# Distance to the site's neighbours, substitution energy and change in volume per atom of point defects in crystals that contain oxygen

All values in the table are calculated. They cover the distance to the site's neighbours, substitution energy and change in volume per atom of 17 point defects in crystals that contain oxygen and come from SevenNet-l3i5+D3(BJ) runs in SevenNet 0.13.0.

| crystal | crystal structure | defect | mean distance to neighbours (Å) | substitution energy (eV) | change in volume (%) |
|---|---|---|---|---|---|
| LuScSi2O7 | C2 | P-doped, cell of 33 atoms | 2.14 | 6.982 | 2.5 |
| AlInO3 | P6_3/mmc | Mg-doped, cell of 30 atoms | 2.05 | 2.118 | 2.4 |
| Ta2O5 | C2/m | N-doped, cell of 28 atoms | 1.90 | 4.534 | 2.2 |
| AlClO | Pmmn | F-doped, cell of 24 atoms | 2.20 | 1.279 | 2.0 |
| ScAlO3 | R32 | Zn-doped, cell of 40 atoms | 2.14 | 4.579 | 1.5 |
| SrSiO3 | P-1 | H-doped, cell of 30 atoms | 1.53 | 5.704 | 1.1 |
| LuScBr2O2 | P4mm | Te-doped, cell of 24 atoms | 3.26 | 2.194 | 0.9 |
| Ba2SrHf3O9 | Cmmm | F-doped, cell of 30 atoms | 2.25 | 0.333 | 0.7 |
| LaLuY2O6 | P3m1 | Sn-doped, cell of 40 atoms | 2.42 | 6.057 | 0.6 |
| YClO | P4/nmm | F-doped, cell of 24 atoms | 2.35 | 0.768 | 0.4 |
| Sb2O5 | Cmcm | N-doped, cell of 42 atoms | 2.02 | 3.760 | 0.3 |
| MgZn3O4 | I-42m | Ga-doped, cell of 32 atoms | 1.89 | −0.465 | 0.1 |
| La2YAlO6 | R-3 | Ca-doped, cell of 40 atoms | 2.27 | 2.519 | 0.1 |
| Mg3Nb6O11 | P-3m1 | Ta-doped, cell of 40 atoms | 2.11 | −0.249 | 0.0 |
| ZrHfGe2O8 | I-4m2 | Al-doped, cell of 36 atoms | 1.76 | −1.361 | −0.1 |
| NaNbO3 | R3c | F-doped, cell of 30 atoms | 2.27 | −0.923 | −0.5 |
| Be4TeO7 | F-43m | B-doped, cell of 48 atoms | 1.50 | 0.205 | −0.7 |

- The substitution energy ranges from −1.361 eV for Al-doped ZrHfGe2O8 to 6.982 eV for P-doped LuScSi2O7.
- The substitution energy generally follows the change in volume per atom: where one is larger, the other is usually higher.
- One exception is Mg-doped AlInO3, whose change in volume per atom of 2.4 % is larger than the 0.6 % of Sn-doped LaLuY2O6, whilst its substitution energy, 2.118 eV, is lower than 6.057 eV.
- The mean substitution energy is 5.078 eV for the 3 crystals that contain lutetium and 1.629 eV for the others.

The defects are neutral, and their energies are for atoms exchanged with the pure elements.